Crystals of three elements: mean nearest-neighbour distance, density and Debye temperature

This table collects calculated values for 17 crystals of three elements. The properties shown are mean nearest-neighbour distance, density and Debye temperature, and every value comes from PET-MAD-S 1.6 calculations in UPET.

| crystal | structure | mean nearest-neighbour distance (Å) | density (g/cm³) | elastic Debye temperature (K) |
|---|---|---|---|---|
| HgCdTe2 | Pmn2_1 | 2.837 | 6.7 | 144.77 |
| GeSn2Pb | P-4m2 | 2.753 | 6.4 | 174.82 |
| Cu2AgSn | Pm | 2.671 | 9.3 | 237.14 |
| GaAlSb2 | P-4m2 | 2.668 | 4.8 | 253.87 |
| LiZnSb | half-Heusler | 2.742 | 5.1 | 291.10 |
| PtWGe2 | Heusler | 2.693 | 14.5 | 299.05 |
| TiAl4Cu | Cmme | 2.557 | 3.8 | 331.77 |
| TiAl2Cu | P-6m2 | 2.635 | 4.7 | 473.56 |
| TaNbO3 | Cm | 2.082 | 9.3 | 490.15 |
| Al6AsP5 | P3m1 | 2.376 | 2.6 | 507.20 |
| Al7AsP6 | R3m | 2.375 | 2.6 | 510.72 |
| B3SbAs2 | Imm2 | 2.099 | 5.6 | 577.55 |
| HfMo2N3 | P-6m2 | 2.207 | 10.7 | 594.10 |
| VWB4 | Pmma | 1.930 | 9.3 | 691.18 |
| Si5Ge2C5 | Pmm2 | 1.921 | 3.9 | 693.53 |
| Ti2MoN3 | P-3m1 | 2.117 | 6.7 | 699.74 |
| B8PN7 | Cm | 1.577 | 3.4 | 1682.78 |

The crystal with the highest Debye temperature is B8PN7 (1682.78 K), and the one with the lowest Debye temperature is HgCdTe2 (144.77 K). As a rule, crystals with a larger mean nearest-neighbour distance have a lower Debye temperature, though the rule does not hold in every case. HfMo2N3 does not follow this pattern. Its mean nearest-neighbour distance of 2.207 Å is larger than the 2.082 Å of TaNbO3, yet its Debye temperature, 594.10 K, is higher than that of TaNbO3 (490.15 K). We can split the table into two groups. The 3 crystals that contain nitrogen have an average Debye temperature of 992.21 K, and the other crystals average 405.46 K.